**Crystals of three elements compared by formation energy, volume per atom and minimum direct gap**

We calculated the formation energy, volume per atom and minimum direct gap of 17 crystals of three elements with r2SCAN, running the calculations in VASP 6.6.1. The table gathers the results.

| crystal | formation energy (eV/atom) | volume per atom (Å³) | minimum direct gap (eV) |
|---|---|---|---|
| Ca2SiO4 (I4/mmm) | -3.205 | 10.63 | 5.691 |
| K3ScCl6 (Fm-3m) | -2.290 | 31.30 | 4.587 |
| Sr2I2O (Cmmm) | -2.272 | 31.11 | 3.316 |
| HfPbO3 (Imma) | -2.853 | 13.80 | 2.764 |
| Na3AsS4 (I-42m) | -0.874 | 26.70 | 2.739 |
| Hf2TiO6 (P-3m1) | -3.581 | 10.18 | 2.387 |
| Al2GaP3 (Imm2) | -0.669 | 20.41 | 2.226 |
| Al4GaP5 (Imm2) | -0.701 | 20.44 | 1.946 |
| TiCoSb (half-Heusler) | -0.680 | 16.72 | 1.913 |
| TaRhO4 (I4_1md) | -2.213 | 11.27 | 1.309 |
| CdPb4Te5 (C2/m) | -0.482 | 33.47 | 1.296 |
| CdSe3C (R-3c) | 0.150 | 23.61 | 0.970 |
| YIn4N5 (C2/m) | -0.379 | 13.08 | 0.970 |
| Pb5Te4S (I4/mmm) | -0.519 | 33.18 | 0.667 |
| MgHgSe2 (P6_3mc) | -0.840 | 27.91 | 0.644 |
| Cd4SeS3 (C2/m) | -0.692 | 21.06 | 0.407 |
| In7As5P2 (R3m) | -0.381 | 27.69 | 0.285 |

- In this table, formation energy and minimum direct gap tend to pull against each other, with a higher formation energy in most cases pairing with a smaller minimum direct gap.
- The trend breaks for Al2GaP3 and MgHgSe2: Al2GaP3 has a higher formation energy (-0.669 eV/atom, against -0.840 eV/atom for MgHgSe2), but the minimum direct gap of Al2GaP3 is larger, at 2.226 eV against 0.644 eV.
- Splitting the table helps here. Crystals that contain selenium, 3 in all, average 0.674 eV in minimum direct gap, and the rest average 2.293 eV.
- Scanning the minimum direct gap column, you will find the largest value for Ca2SiO4, at 5.691 eV, and the smallest for In7As5P2, at 0.285 eV.